Listed below are the longitudinal speed of sound and Poisson's ratio of 10 crystals that contain tungsten, as calculated with rev-vdW-DF2 in CP2K 2026.2. No calculation is needed for the mean atomic mass, which follows from the formula alone.

| crystal | structure | longitudinal speed of sound (km/s) | mean atomic mass (u) | Poisson's ratio |
|---|---|---|---|---|
| WO3 | P4/nmm | 6.64 | 58 | 0.2631 |
| WO3 | ReO3 type | 7.69 | 58 | 0.2690 |
| WAs2 | I4/mcm | 4.83 | 111 | 0.3008 |
| TaW2Mo | F-43m | 5.16 | 161 | 0.3036 |
| WSe2 | Pa-3 | 4.57 | 114 | 0.3168 |
| TaW | CsCl type | 4.48 | 182 | 0.3521 |
| TaW | Cmmm | 4.45 | 182 | 0.3541 |
| TaNbW2 | F-43m | 4.71 | 160 | 0.3570 |
| WN | wurtzite | 5.39 | 99 | 0.3877 |
| WC | wurtzite | 5.25 | 98 | 0.3898 |

The highest longitudinal speed of sound in the table belongs to WO3 (ReO3 type), at 7.69 km/s, and the lowest to TaW (Cmmm), at 4.45 km/s. A higher longitudinal speed of sound usually comes with a lower mean atomic mass in this table, with some exceptions. For TaW2Mo and WSe2 the tendency is reversed: longitudinal speed of sound 5.16 km/s against 4.57 km/s, mean atomic mass 161 u against 114 u, so TaW2Mo has the higher longitudinal speed of sound but the higher mean atomic mass. A mean longitudinal speed of sound of 4.70 km/s is found for the 4 crystals that contain tantalum, and one of 5.73 km/s for all others.